Results for crystals that contain phosphorus: formation energies

The following table presents the formation energies of 9 crystals that contain phosphorus, as calculated with PBE using CP2K. The column for mean atomic mass is derived from the composition of each crystal rather than from the calculations.

```
crystal       structure  formation energy (eV/atom)  mean atomic mass (u)
Lu2BiP             R-3m                     −1.1224                   147
Ta3Nb3As2P4        Imm2                     −0.8736                    91
Al7InP4N4            Cm                     −0.7239                    30
Al5In3P4N4           Cm                     −0.4617                    41
Ga3Ni3P4Cl4        Imm2                     −0.4119                    46
AlGaIn4AsP5          Cm                     −0.2903                    65
AlGa3Sb2P2   I2_12_12_1                     −0.2624                    68
AlIn3P2N2            Cm                     −0.1728                    58
Ga2In3Sb4P          R3m                     −0.1270                   100
```

Within this table, the mean atomic mass and the formation energy show no clear relation to each other. Among the crystals in the table, 4 contain gallium. Their mean formation energy is −0.2729 eV/atom, compared with −0.6709 eV/atom for the remainder.